## Table: maximum atomic spin moment and gap between filled and empty levels of point defects in crystals that contain fluorine

I've put the maximum atomic spin moment and gap between filled and empty levels of 11 point defects in crystals that contain fluorine into the table below. The figures come from HSE06@PBE calculations run in GPAW. I should mention that the crystal structures were relaxed beforehand with PBEsol, not with the method used here.

| crystal | crystal structure | defect | max. spin moment of an atom (μB) | gap between filled and empty levels (eV) |
|---|---|---|---|---|
| KMgF3 | cubic perovskite | Ga-doped, cell of 40 atoms | 0.40 | 1.4 |
| BeF2 | P6_222 | Ga-doped, cell of 27 atoms | 0.36 | 1.9 |
| AlF3 | Cmcm | Pb-doped, cell of 24 atoms | 0.32 | 1.1 |
| K2AlF5 | P4/mmm | Hg-doped, cell of 32 atoms | 0.31 | 2.2 |
| RbF | rock salt | H interstitial, cell of 33 atoms | 0.26 | 5.0 |
| TlPF6 | R-3m | Pb-doped, cell of 32 atoms | 0.26 | 1.1 |
| PbF2 | Immm | 12.5% O, +1.6% biaxial strain in the (110) plane | 0.24 | 1.3 |
| Na6S2ClO8F | Fm-3m | Cl-on-S antisite, cell of 36 atoms | 0.14 | 2.0 |
| RbBF4 | Cmcm | F vacancy (site 2 of 2), cell of 35 atoms | 0.13 | 2.8 |
| Sr3CaHF7 | Amm2 | F vacancy (site 4 of 5), cell of 23 atoms | 0.03 | 1.3 |
| CaF2 | fluorite | F vacancy, cell of 23 atoms | 0.03 | 1.4 |

Comparing gap between filled and empty levels with maximum atomic spin moment across these crystals, I find no recognisable pattern.